The table lists the calculated maximum atomic spin moment, mean nearest-neighbour distance, degree of spin polarisation near the Fermi level and density of states near the Fermi level of 10 crystals of space group P4/mmm, obtained with AM05 in VASP.

| crystal | max. spin moment of an atom (μB) | mean nearest-neighbour distance (Å) | degree of spin polarisation (%) | DOS within 0.2 eV of the Fermi level (states/eV per atom) |
|---|---|---|---|---|
| MnPd | 3.838 | 2.666 | 39 | 0.457 |
| CoPt | 1.814 | 2.617 | 62 | 1.115 |
| Co2Ni5Pt | 1.748 | 2.459 | 75 | 1.455 |
| MnFe2NiPt2 | 3.477 | 2.568 | 39 | 0.915 |
| K2FeAgH6 | 1.885 | 1.907 | 81 | 0.493 |
| MnFe2PdPt2 | 3.529 | 2.647 | 34 | 0.738 |
| Fe3Co2Ni | 2.686 | 2.417 | 75 | 1.073 |
| FeCoNi5Pd | 2.925 | 2.458 | 78 | 1.331 |
| K2FeCuH6 | 1.786 | 1.853 | 79 | 0.437 |
| MnFe2CoPt2 | 3.586 | 2.539 | 44 | 0.741 |

The mean nearest-neighbour distance broadly runs against the degree of spin polarisation near the Fermi level: crystals whose degree of spin polarisation near the Fermi level is higher mostly have a smaller mean nearest-neighbour distance. The tendency does not hold for MnPd and MnFe2PdPt2: the degree of spin polarisation near the Fermi level of MnPd is higher (39 % against 34 %), while its mean nearest-neighbour distance is larger (2.666 Å against 2.647 Å). The 4 crystals that contain manganese have a mean degree of spin polarisation near the Fermi level of 39 %, the others one of 75 %.

The calculations do not establish whether all of these crystals can be made, and some of them exist only on paper.